## Films that contain sulfur: mean nearest-neighbour distance and surface energy

Below are 14 films that contain sulfur with their mean nearest-neighbour distance and surface energy. Each value was calculated in SevenNet with SevenNet-l3i5.

<table>
<tr><th>crystal</th><th>crystal structure</th><th>film</th><th>mean nearest-neighbour distance (Å)</th><th>surface energy (J/m²)</th></tr>
<tr><td>Si2CSO(010)</td><td>Cc</td><td>6.2 Å</td><td>1.7923</td><td>-0.05</td></tr>
<tr><td>CaSO4(110)</td><td>F-43m</td><td>6.0 Å</td><td>1.6056</td><td>0.20</td></tr>
<tr><td>HfPbS3(010)</td><td>Pnma</td><td>3.8 Å</td><td>2.4583</td><td>0.25</td></tr>
<tr><td>CaCdS2O8(010)</td><td>Amm2</td><td>3.5 Å</td><td>1.6385</td><td>0.31</td></tr>
<tr><td>Mg2SeS(110)</td><td>P4/mmm</td><td>8.0 Å</td><td>2.6095</td><td>0.31</td></tr>
<tr><td>Mg2TeS(010)</td><td>Cm</td><td>6.5 Å</td><td>2.5101</td><td>0.36</td></tr>
<tr><td>SiS2(110)</td><td>I-42d</td><td>10.0 Å</td><td>2.0971</td><td>0.48</td></tr>
<tr><td>CrCuS2(11-20)</td><td>R3m</td><td>6.9 Å</td><td>2.2675</td><td>0.50</td></tr>
<tr><td>CoSbS(001)</td><td>P2_13</td><td>11.7 Å</td><td>2.3398</td><td>0.58</td></tr>
<tr><td>NaCrS2(11-20)</td><td>R-3m</td><td>7.1 Å</td><td>2.4205</td><td>0.61</td></tr>
<tr><td>FeTeS(100)</td><td>Pmn2_1</td><td>9.0 Å</td><td>2.2727</td><td>0.64</td></tr>
<tr><td>LaCuSO(100)</td><td>P4/nmm</td><td>5.9 Å</td><td>2.2718</td><td>0.72</td></tr>
<tr><td>CrCS(100)</td><td>Pmn2_1</td><td>7.2 Å</td><td>1.8007</td><td>0.74</td></tr>
<tr><td>Pd4S(100)</td><td>P-42_1c</td><td>7.7 Å</td><td>2.3236</td><td>1.01</td></tr>
</table>

In this table, the surface energy says little about the mean nearest-neighbour distance. The highest surface energy belongs to Pd4S(100) (1.01 J/m²). The lowest surface energy belongs to Si2CSO(010) (-0.05 J/m²).